## Table of point defects in crystals that contain niobium with distance to the site's neighbours and change in volume per atom

For 15 point defects in crystals that contain niobium I calculated the distance to the site's neighbours and change in volume per atom with r2SCAN+rVV10, using the unnamed plane-wave code, and collected the results in the table below.

| crystal | crystal structure | defect | mean distance to neighbours (Å) | change in volume (%) |
|---|---|---|---|---|
| NbWSe3S | Pmm2 | V-doped, cell of 24 atoms | 2.435 | -1.26 |
| Nb3Ge | Pm-3n | W-doped, cell of 32 atoms | 2.955 | -0.50 |
| Nb2Si3C5 | P3m1 | N-doped, cell of 40 atoms | 1.975 | -0.44 |
| LaNbO4 | I4_1/a | Re-doped, cell of 48 atoms | 1.853 | -0.05 |
| NbN | NiAs type | Ga-doped, cell of 48 atoms | 2.262 | -0.03 |
| NbWSe4 | P-6m2 | V-doped, cell of 24 atoms | 2.506 | 0.04 |
| Nb3Ir | Pm-3n | Pt-doped, cell of 32 atoms | 2.890 | 0.15 |
| TaNb3PN3 | Pm | O-doped, cell of 32 atoms | 2.352 | 0.19 |
| TiNb2Mo3 | P4/mmm | Hf-doped, cell of 24 atoms | 2.805 | 0.64 |
| NbAl10Mo | R-3 | Ta-doped, cell of 48 atoms | 2.809 | 0.68 |
| Nb2Ni | I4/mcm | Zr-doped, cell of 24 atoms | 3.013 | 0.94 |
| NbMoS4 | Cm | Bi-doped, cell of 36 atoms | 2.998 | 1.55 |
| NbInO4 | P2/c | Pb-doped, cell of 24 atoms | 2.293 | 2.50 |
| Zr2NbMoN4 | Pmm2 | Pb-doped, cell of 32 atoms | 2.480 | 2.79 |
| LiNbO2 | P6_3/mmc | As-doped, cell of 32 atoms | 2.406 | 8.39 |

If you sort by change in volume per atom, As-doped LiNbO2 comes out on top with 8.39 % and V-doped NbWSe3S at the bottom with -1.26 %. Distance to the site's neighbours and change in volume per atom don't seem to be connected in any obvious way here. The distance to the site's neighbours hardly separates V-doped NbWSe3S (2.435 Å) from Pb-doped Zr2NbMoN4 (2.480 Å), but the change in volume per atom does: -1.26 % for the first and 2.79 % for the second.